### Crystals that contain niobium and their calculated transverse speed of sound and Poisson's ratio

The following table reports calculated transverse speed of sound and Poisson's ratio for 8 crystals that contain niobium. The calculations were made with PBEsol, and VASP 6.6.1 was used throughout.

```
crystal                    transverse speed of sound (km/s)  Poisson's ratio
TaNbV2O10 (Pm)                                         3.12            0.355
NbRhGe (half-Heusler)                                  2.94            0.328
NbMo2 (Fmmm)                                           3.25            0.316
YNbO4 (P2/c)                                           3.51            0.310
SrNbO3 (cubic perovskite)                              3.83            0.304
Y2TaNbO8 (P2)                                          3.30            0.303
ScNbO4 (Cmmm)                                          4.41            0.299
Na2NbSbO6 (R-3)                                        3.71            0.296
```

Crystals with a higher Poisson's ratio tend, on the whole, to have a lower transverse speed of sound. Compare TaNbV2O10 and NbRhGe: the Poisson's ratio is higher for TaNbV2O10 (0.355 against 0.328), whereas the transverse speed of sound of TaNbV2O10 is higher (3.12 km/s against 2.94 km/s). This does not follow the tendency. At the upper end of the range in Poisson's ratio stands TaNbV2O10, with 0.355. At the lower end stands Na2NbSbO6, with 0.296.

The present calculations say nothing about whether each of these crystals can be made, and a number of them remain hypothetical.